Calculations with SevenNet-0 in SevenNet 0.13.0 gave the elastic constant C11 and lattice parameter a of 14 crystals of the CsCl type, which are collected in this table.

| crystal | C11 (GPa) | a (Å) |
|---|---|---|
| NiB | 297 | 2.51 |
| NbMo | 283 | 3.24 |
| AlIr | 258 | 3.02 |
| AlRh | 257 | 3.00 |
| AlCo | 251 | 2.85 |
| GaIr | 226 | 3.07 |
| ZrRh | 157 | 3.31 |
| NiGe | 151 | 2.95 |
| ZnAg | 84 | 3.19 |
| GdAg | 77 | 3.68 |
| CaPd | 72 | 3.53 |
| ScCd | 71 | 3.55 |
| MgAg | 63 | 3.34 |
| BaZn | 27 | 4.12 |

Crystals with a larger lattice parameter a mostly had a lower elastic constant C11. NbMo and NiGe went against this. With a lattice parameter a of 3.24 Å, NbMo exceeded NiGe, at 2.95 Å, yet the elastic constant C11 of NbMo was 283 GPa and thus higher than the 151 GPa of NiGe. Similar lattice parameters a did not mean similar elastic constants C11. NbMo and ZnAg had lattice parameters a of 3.24 Å and 3.19 Å but elastic constants C11 of 283 GPa and 84 GPa.